Change in volume per atom and distance to the site's neighbours of point defects in crystals that contain phosphorus, calculated

This memo covers 8 point defects in crystals that contain phosphorus. For each, change in volume per atom and distance to the site's neighbours were calculated with PET-OMat-S+D3(BJ), using UPET 0.3.1.

| crystal | crystal structure | defect | change in volume (%) | mean distance to neighbours (Å) |
|---|---|---|---|---|
| BaCuSi2P3 | P2_1/m | Na-doped, cell of 42 atoms | -1.2 | 3.245 |
| In2SbP | Pmm2 | 12.5% Te | 0.6 | 2.895 |
| TaNbP2 | Imm2 | 16.7% Ge | 2.1 | 2.608 |
| Al3SbAsP | P3m1 | Se-doped, cell of 24 atoms | 1.5 | 2.585 |
| Ga3As2P | P3m1 | Se-doped, cell of 36 atoms | 1.3 | 2.575 |
| Al5B2As5P2 | R3m | In-doped, cell of 42 atoms | 1.1 | 2.542 |
| Al4GaP5 | I-4 | 20% Se | 2.5 | 2.511 |
| Mg2PN3 | Cmc2_1 | 12.5% Sb | 4.8 | 2.425 |

In most cases, a larger distance to the site's neighbours goes with a smaller change in volume per atom. The trend fails for TaNbP2 with 16.7% Ge and In-doped Al5B2As5P2. Of the two, TaNbP2 with 16.7% Ge has the larger distance to the site's neighbours, at 2.608 Å against 2.542 Å. Yet its change in volume per atom of 2.1 % is larger than the 1.1 % of In-doped Al5B2As5P2. Mg2PN3 with 12.5% Sb has the largest change in volume per atom in the table, at 4.8 %. Na-doped BaCuSi2P3 has the smallest, at -1.2 %.